Below are the band gap and electron affinity of 11 films that contain magnesium. They were calculated with RPBE. The program was SIESTA. All structures had already been relaxed with PBEsol. This is a different method from the one used for the values.

\begin{tabular}{lrrrr}
\hline
crystal & crystal structure & film & band gap (eV) & electron affinity (eV) \\
\hline
Mg5ZnO6(100) & C2/m & 19.0 Å & 3.55 & 1.1 \\
Mg5TeS4(11-20) & R-3m & 7.5 Å & 1.25 & 3.2 \\
MgS(10-10) & P6\_3mc & 3.5 Å & 3.86 & 2.0 \\
MgZn3S4(11-20) & P3m1 & 5.7 Å & 3.41 & 2.7 \\
MgCd3Se3S(11-20) & R3m & 6.4 Å & 2.13 & 3.5 \\
Sr2MgB2O6(100) & C2/m & 3.9 Å & 3.07 & 0.5 \\
LaMg2TaO6(11-20) & R-3 & 8.4 Å & 3.47 & 1.7 \\
MgZn3O4(010) & Cm & 4.9 Å & 2.21 & 3.1 \\
MgGeN2(11-20) & P3m1 & 6.4 Å & 1.14 & 3.6 \\
Mg4ZnO5(001) & Immm & 7.5 Å & 1.69 & 2.4 \\
MgScGaO4(11-20) & R3m & 6.6 Å & 3.45 & 2.2 \\
\hline
\end{tabular}

No crystal in the table has an electron affinity above that of MgGeN2(11-20), which is 3.6 eV. None has an electron affinity below that of Sr2MgB2O6(100), which is 0.5 eV. In most cases, the crystal with the larger electron affinity has the smaller band gap. Compare MgS(10-10) with Sr2MgB2O6(100). The electron affinity is larger for MgS(10-10) (2.0 eV against 0.5 eV). The band gap is larger for MgS(10-10) (3.86 eV against 3.07 eV). This runs against the tendency. The 6 crystals that contain oxygen have a mean electron affinity of 1.8 eV. The remaining crystals have a mean of 3.0 eV.